Here I have collected density, effective electron mass, band gap and mean nearest-neighbour distance for 9 crystals of three elements. All values were calculated with PBEsol, using Quantum ESPRESSO 7.5.

```
crystal,structure,density (g/cm³),electron mass (mₑ),band gap (eV),mean nearest-neighbour distance (Å)
K4H3Br,Pm-3m,1.8,0.53,3.148,3.02
Zr3HfS8,P-43m,4.9,0.36,0.858,2.52
Al4As3P,P-43m,3.4,0.30,1.220,2.41
Li3AgF4,Im-3m,4.1,0.53,1.778,2.37
BaAu2O2,I4_1/amd,10.0,0.32,1.481,2.14
Li2TeO4,Cmcm,4.1,0.54,2.070,1.89
CaGeN2,R-3m,3.4,0.29,0.767,1.88
Mg2SiO4,Pnma,3.2,0.41,4.735,1.76
LiHS,Pmc2_1,1.5,0.47,3.264,1.73
```

There is a tendency for effective electron mass and band gap to go up together, with some exceptions. Compare Li2TeO4 and Mg2SiO4: effective electron mass 0.54 mₑ and 0.41 mₑ, band gap 2.070 eV and 4.735 eV. Here the crystal with the larger effective electron mass has the smaller band gap, against the trend. The mean effective electron mass is 0.51 mₑ for the 3 crystals that contain lithium and 0.37 mₑ for the rest.